**Notes on maximum atomic spin moment and maximum shift of a host atom of point defects in crystals that contain cerium**

I used VASP with PBEsol to calculate the maximum atomic spin moment and maximum shift of a host atom of the 13 point defects in crystals that contain cerium in this table.

```
crystal     crystal structure                                      defect  max. spin moment of an atom (μB)  max. shift of a host atom (Å)
CeB6                    Pm-3m                Ce vacancy, cell of 27 atoms                              0.64                            0.0
CeNiAs               P6_3/mmc                Ni vacancy, cell of 23 atoms                              0.65                            0.0
LaCeSb2Te2               P4mm         La-on-Ce antisite, cell of 24 atoms                              0.45                            0.1
LaCeH4                   R-3m         Ce-on-La antisite, cell of 24 atoms                              0.74                            0.1
Ce2O3                   P-3m1           Cu interstitial, cell of 31 atoms                              0.87                            0.1
CeO2                 fluorite                Ce vacancy, cell of 23 atoms                              0.35                            0.1
CeAl2             cubic Laves                Ce vacancy, cell of 23 atoms                              0.66                            0.1
CeCoSi                 P4/nmm         Co-on-Si antisite, cell of 24 atoms                              0.33                            0.1
Li8CeO6                   R-3  Li vacancy (3-fold site), cell of 29 atoms                              0.11                            0.2
CeY2H9                  P-3m1                 Y vacancy, cell of 35 atoms                              0.19                            0.3
LaCeCl6                   P-6           Kr interstitial, cell of 25 atoms                              0.97                            0.3
BaNaCeAsO6              F-43m         Ce-on-Ba antisite, cell of 40 atoms                              0.82                            0.4
LaCeO3                   P3m1                La vacancy, cell of 29 atoms                              0.51                            0.8
```

Set side by side, the maximum atomic spin moments and maximum shifts of a host atom of these crystals show no clear pattern. I get the largest maximum atomic spin moment for the Kr interstitial in LaCeCl6, at 0.97 μB, and the smallest maximum atomic spin moment for the Li vacancy in Li8CeO6, at 0.11 μB.